Calculated density, minimum direct gap and effective hole mass of crystals that contain hafnium

Calculations with r2SCAN, carried out in VASP 6.6.1, gave the density, minimum direct gap and effective hole mass of 7 crystals that contain hafnium shown in the table.

```
crystal            density (g/cm³)  minimum direct gap (eV)  hole mass (mₑ)
Hf2SiGeO8 (Cmm2)               7.8                     3.45            2.03
ZrHf2SnO8 (I-42m)              8.6                     4.51            1.57
ZrHf3O8 (P-43m)                9.6                     4.93            1.26
HfSiS4 (I4_1/amd)              4.5                     2.25            0.96
Hf2SN2 (P-3m1)                 9.8                     2.32            0.43
Sr2Hf2TeO5 (I422)              7.4                     2.19            0.38
La2HfS2N2 (P-6m2)              6.4                     0.43            0.29
```

With 9.8 g/cm³, Hf2SN2 showed the highest density of all entries. At the other end, the density of HfSiS4 was 4.5 g/cm³. A tendency was seen for the density to be higher in crystals with a larger minimum direct gap. For ZrHf2SnO8 and Hf2SN2, the relation was reversed: ZrHf2SnO8 had the larger minimum direct gap (4.51 eV, compared with 2.32 eV), yet its density (8.6 g/cm³) was lower than that of Hf2SN2 (9.8 g/cm³). These calculations did not establish whether every crystal listed can be synthesised. Some are known only as hypothetical structures.